This table covers 7 crystals that contain antimony. For each, the formation energy, transverse speed of sound, longitudinal speed of sound and volume per atom were computed with PBEsol. The unnamed code was used.

```
crystal                formation energy (eV/atom)  transverse speed of sound (km/s)  longitudinal speed of sound (km/s)  volume per atom (Å³)
K2BiSbTe4 (C2/m)                           -0.554                             1.720                               3.024                  35.3
BaSrCa2Sb2O (I4mm)                         -1.703                             2.488                               4.206                  28.2
Al2In2SbAs3 (Pm)                           -0.221                             2.490                               4.512                  26.7
Al2Ga2Sb3P (Cmm2)                          -0.166                             2.675                               4.715                  26.5
MgSiSbAs (I2_12_12_1)                      -0.133                             2.391                               4.582                  26.4
PtSnSb (Pmn2_1)                            -0.473                             1.818                               3.794                  23.1
Al5SbAs2P2 (Imm2)                          -0.398                             3.381                               6.067                  23.0
```

At the top of the range in transverse speed of sound stands Al5SbAs2P2, with 3.381 km/s. At the bottom stands K2BiSbTe4, with 1.720 km/s. A tendency is seen between transverse speed of sound and longitudinal speed of sound. Where the transverse speed of sound is higher, the longitudinal speed of sound is mostly higher too. BaSrCa2Sb2O is an exception. Its transverse speed of sound is higher than that of MgSiSbAs (2.488 km/s against 2.391 km/s). Yet its longitudinal speed of sound, 4.206 km/s, is lower than that of MgSiSbAs, 4.582 km/s. If only the 3 crystals that contain aluminium are taken, the mean transverse speed of sound is 2.849 km/s. For the others, the mean is 2.104 km/s.